The table below lists the degree of spin polarisation near the Fermi level, density of states near the Fermi level and maximum atomic spin moment of 11 crystals that contain selenium, all calculated with r2SCAN in the unnamed plane-wave code.

```
crystal        structure  degree of spin polarisation (%)  DOS within 0.2 eV of the Fermi level (states/eV per atom)  max. spin moment of an atom (μB)
Ba2Fe2Se2Br2O     I4/mmm                            29.13                                                       0.18                              3.51
Ba2SrRuSe6           R-3                            42.91                                                       0.69                              1.70
CoNiSe2             R-3m                            64.56                                                       0.65                              0.78
MnCuAgSnSe4          I-4                            72.23                                                       0.04                              4.42
NdSe           rock salt                            79.86                                                       1.48                              3.38
FeCu3Se2S2          Cmm2                            86.90                                                       0.39                              3.03
MnCu3Se2S2          Cmm2                            96.22                                                       0.33                              2.74
Ba2Fe2Se2Cl2O     I4/mmm                            97.18                                                       0.28                              3.52
Ba2Fe2H2Se2O      I4/mmm                            99.91                                                       0.24                              3.47
Ba2Fe2Se2OF2      I4/mmm                            99.98                                                       0.24                              3.47
Sr2Fe2Se2OF2      I4/mmm                            99.99                                                       0.24                              3.44
```

Sorting the table by maximum atomic spin moment shows the density of states near the Fermi level mostly falling, so crystals with a larger maximum atomic spin moment usually have a lower density of states near the Fermi level. The tendency does not hold for NdSe and CoNiSe2. Although the maximum atomic spin moment of NdSe is larger (3.38 μB against 0.78 μB), its density of states near the Fermi level is higher than that of CoNiSe2 (1.48 states/eV per atom against 0.65 states/eV per atom). A further exception is found in Ba2Fe2Se2Cl2O and Ba2Fe2H2Se2O, where Ba2Fe2Se2Cl2O has the larger maximum atomic spin moment of the two (3.52 μB versus 3.47 μB) while its density of states near the Fermi level (0.28 states/eV per atom) is higher than that of Ba2Fe2H2Se2O (0.24 states/eV per atom). Although the maximum atomic spin moment of NdSe (3.38 μB) is almost equal to that of Sr2Fe2Se2OF2 (3.44 μB), the two crystals differ markedly in density of states near the Fermi level: 1.48 states/eV per atom against 0.24 states/eV per atom. MnCuAgSnSe4 shows the largest maximum atomic spin moment in this set, 4.42 μB, and CoNiSe2 the smallest, 0.78 μB.